Below you'll find the mean nearest-neighbour distance and density of states at the Fermi level of 17 crystals that contain titanium. Everything was calculated in CP2K at the PBE level.

```json
[
  {"crystal": "Ti3Au", "structure": "Cu3Au type", "mean nearest-neighbour distance (Å)": 2.8785, "DOS at the Fermi level (states/eV per atom)": 1.822},
  {"crystal": "TiNb", "structure": "Cmmm", "mean nearest-neighbour distance (Å)": 2.8358, "DOS at the Fermi level (states/eV per atom)": 1.741},
  {"crystal": "TiCo2", "structure": "cubic Laves", "mean nearest-neighbour distance (Å)": 2.4826, "DOS at the Fermi level (states/eV per atom)": 1.521},
  {"crystal": "TiNbMo2", "structure": "Heusler", "mean nearest-neighbour distance (Å)": 2.7742, "DOS at the Fermi level (states/eV per atom)": 1.194},
  {"crystal": "TiMo", "structure": "Cmmm", "mean nearest-neighbour distance (Å)": 2.6801, "DOS at the Fermi level (states/eV per atom)": 1.188},
  {"crystal": "TiNb", "structure": "Pmmn", "mean nearest-neighbour distance (Å)": 2.7399, "DOS at the Fermi level (states/eV per atom)": 1.014},
  {"crystal": "TiNbSe4", "structure": "Cmmm", "mean nearest-neighbour distance (Å)": 2.5337, "DOS at the Fermi level (states/eV per atom)": 0.557},
  {"crystal": "TiNbS4", "structure": "Cmmm", "mean nearest-neighbour distance (Å)": 2.3978, "DOS at the Fermi level (states/eV per atom)": 0.517},
  {"crystal": "Ti2AlN", "structure": "P6_3/mmc", "mean nearest-neighbour distance (Å)": 2.2719, "DOS at the Fermi level (states/eV per atom)": 0.502},
  {"crystal": "TiSi2", "structure": "Immm", "mean nearest-neighbour distance (Å)": 2.6410, "DOS at the Fermi level (states/eV per atom)": 0.469},
  {"crystal": "TiAlW", "structure": "P-6m2", "mean nearest-neighbour distance (Å)": 2.6433, "DOS at the Fermi level (states/eV per atom)": 0.453},
  {"crystal": "Ti2CN", "structure": "P4/mmm", "mean nearest-neighbour distance (Å)": 2.1456, "DOS at the Fermi level (states/eV per atom)": 0.326},
  {"crystal": "TiRuPb2O6", "structure": "I4/m", "mean nearest-neighbour distance (Å)": 2.1433, "DOS at the Fermi level (states/eV per atom)": 0.255},
  {"crystal": "TiNbPb2O6", "structure": "P4/mmm", "mean nearest-neighbour distance (Å)": 2.1644, "DOS at the Fermi level (states/eV per atom)": 0.248},
  {"crystal": "HfTiSi2", "structure": "P2_1/m", "mean nearest-neighbour distance (Å)": 2.5373, "DOS at the Fermi level (states/eV per atom)": 0.242},
  {"crystal": "Ca2TiNbO6", "structure": "P4/mmm", "mean nearest-neighbour distance (Å)": 2.1160, "DOS at the Fermi level (states/eV per atom)": 0.204},
  {"crystal": "HfTiC2", "structure": "Pmmn", "mean nearest-neighbour distance (Å)": 2.2145, "DOS at the Fermi level (states/eV per atom)": 0.148}
]
```

In most cases, a crystal with a larger mean nearest-neighbour distance also has a higher density of states at the Fermi level. It doesn't hold for TiAlW compared with TiCo2. Its mean nearest-neighbour distance is larger (2.6433 Å against 2.4826 Å), yet its density of states at the Fermi level, at 0.453 states/eV per atom, is lower than that of TiCo2, at 1.521 states/eV per atom. Compare HfTiSi2 with Ti2AlN as well: HfTiSi2 has a larger mean nearest-neighbour distance, 2.5373 Å against 2.2719 Å, and still its density of states at the Fermi level of 0.242 states/eV per atom is lower than the 0.502 states/eV per atom we get for Ti2AlN. The highest density of states at the Fermi level in the table belongs to Ti3Au, at 1.822 states/eV per atom, and the lowest to HfTiC2, at 0.148 states/eV per atom.